Calculated net spin moment per atom and formation energy of crystals that contain europium

Below are the net spin moment per atom and formation energy of 10 crystals that contain europium. All values come from calculations with PBE+U in VASP.

```
crystal                 net moment per atom (μB)  formation energy (eV/atom)
Eu2Pt6As3 (I4_1/amd)                         1.3                       -0.69
EuPdSi3 (Cmmm)                               0.0                       -0.47
Eu3Zn4Si4 (Immm)                             2.0                       -0.41
EuPt2PC (Cmcm)                               0.0                       -0.27
Eu2Re3B6 (C2/c)                              0.0                       -0.26
Eu5Ni6Sn14Pb4 (F-43m)                        1.2                       -0.26
Eu6Zn15Al8Si (Fm-3m)                         0.0                       -0.16
EuIn8Ag4 (Fmmm)                              0.0                       -0.14
EuIn2Cd2Cu4 (P6_3/mmc)                       0.8                       -0.02
Li12EuMg16 (I-43m)                           0.3                       -0.01
```

Between the net spin moment per atom and the formation energy, no clear relation can be seen in these results.